### Crystals of the Cu3Au type: longitudinal speed of sound, shear modulus and lattice parameter a

The table lists the longitudinal speed of sound, shear modulus and lattice parameter a of 11 crystals of the Cu3Au type. All values were calculated with PET-OMat-S in UPET.

```
crystal  longitudinal speed of sound (km/s)  shear modulus (GPa)  a (Å)
HfIr3                                  4.88                  157  3.965
VRh3                                   6.41                  152  3.800
Ni3Sn                                  5.26                   75  3.723
Ni3Au                                  4.74                   68  3.689
LiAl3                                  6.63                   31  4.021
LaSn3                                  3.57                   30  4.817
LaGa3                                  3.90                   28  4.478
LaIn3                                  3.34                   25  4.796
La3Sn                                  3.20                   21  5.042
LaTl3                                  2.54                   19  4.906
Mg3Sn                                  4.37                   19  4.480
```

In most cases, a larger lattice parameter a comes with a lower longitudinal speed of sound. LiAl3 and Ni3Au break the pattern. The lattice parameter a is 4.021 Å for LiAl3 and 3.689 Å for Ni3Au. The longitudinal speed of sound is 6.63 km/s for LiAl3 and 4.74 km/s for Ni3Au, so that of LiAl3 is higher.